### Crystals of space group Pmm2 that contain oxygen: calculated mean nearest-neighbour distance, formation energy and band gap

The following table reports calculated values of the mean nearest-neighbour distance, formation energy and band gap for 7 crystals of space group Pmm2 that contain oxygen, obtained at the rev-vdW-DF2 level in VASP.

<table>
<tr><th>crystal</th><th>mean nearest-neighbour distance (Å)</th><th>formation energy (eV/atom)</th><th>band gap (eV)</th></tr>
<tr><td>AlFeAs2O6</td><td>1.878</td><td>-1.5129</td><td>0.17</td></tr>
<tr><td>Ni2SI2O</td><td>2.348</td><td>-0.4443</td><td>0.00</td></tr>
<tr><td>VWMo2O8</td><td>2.009</td><td>-2.1374</td><td>0.00</td></tr>
<tr><td>MgSnO2</td><td>2.055</td><td>-1.9357</td><td>1.44</td></tr>
<tr><td>ZnSnO2</td><td>2.071</td><td>-1.2818</td><td>1.25</td></tr>
<tr><td>TiPbSO2</td><td>2.124</td><td>-1.9520</td><td>0.75</td></tr>
<tr><td>AlFeCl2O2</td><td>2.041</td><td>-1.8074</td><td>0.00</td></tr>
</table>

Across the table, the mean nearest-neighbour distance and the band gap appear largely unrelated. With almost matching mean nearest-neighbour distances of 2.055 Å and 2.041 Å, MgSnO2 and AlFeCl2O2 nonetheless differ distinctly in band gap (1.44 eV versus 0.00 eV).